### Computed effective electron mass and effective hole mass for crystals of space group Immm

For 8 crystals of space group Immm, the effective electron mass and effective hole mass given below were calculated with r2SCAN in VASP. All structures were first relaxed with PBE and then used for these calculations. Unlike the other columns, the mean atomic mass comes from the formula, not from the calculations.

```
crystal    mean atomic mass (u)  electron mass (mₑ)  hole mass (mₑ)
Al2GaN3                    27.6               0.385            0.72
Si3GeO8                    23.7               0.403            1.32
Si2GeSnO8                  31.3               0.308            1.39
SiGeSn2O8                  38.8               0.232            1.43
TaBi2SbO8                  70.7               0.393            1.51
HfGe3O8                    43.7               0.272            1.59
HfSiSn2O8                  47.7               0.305            1.68
Hf2GeSnO8                  56.4               0.341            1.70
```

The smallest effective hole mass, 0.72 mₑ, belongs to Al2GaN3, and the largest, 1.70 mₑ, to Hf2GeSnO8. Crystals with a higher mean atomic mass tend to have a larger effective hole mass as well. The trend does not hold for TaBi2SbO8 relative to HfSiSn2O8. The mean atomic mass is higher for TaBi2SbO8 (70.7 u) than for HfSiSn2O8 (47.7 u), while the effective hole mass is smaller for TaBi2SbO8 (1.51 mₑ) than for HfSiSn2O8 (1.68 mₑ). Splitting the table into the 3 crystals that contain hafnium and the rest gives a mean effective hole mass of 1.66 mₑ for the first group and 1.27 mₑ for the second.